Calculated formation energy, maximum atomic spin moment and band gap on the k-point mesh of crystals of space group C2/c

The table below lists the formation energy, maximum atomic spin moment and band gap on the k-point mesh of 13 crystals of space group C2/c, as I calculated them with PBE+U in VASP. A gap below 0.1 eV counts as zero.

```
crystal     formation energy (eV/atom)  max. spin moment of an atom (μB)  gap on the k-point mesh (eV)
Mn2TeSe2O8                       −1.61                               4.6                          3.00
K2Mn2CoO4                        −1.67                               4.5                          1.17
MgCdFeF6                         −2.96                               3.8                          2.13
Ca3CoSi2O8                       −3.11                               2.8                          2.93
CrSnO2F2                         −2.35                               2.9                          0.00
KNi2F6                           −2.35                               2.3                          1.59
Ba3VCuO6                         −2.57                               1.0                          0.69
Gd2GaOs2B2                       −0.47                               6.9                          0.00
NiAgMo2O8                        −1.62                               1.8                          0.27
CsFeCuF6                         −2.53                               4.4                          0.52
Na6Mn2FeO6                       −1.63                               4.5                          1.02
Sr2EuI6                          −1.92                               6.8                          3.56
FeSO4F                           −1.99                               4.4                          2.47
```

I see no clear relation between the band gap on the k-point mesh and the maximum atomic spin moment in this table.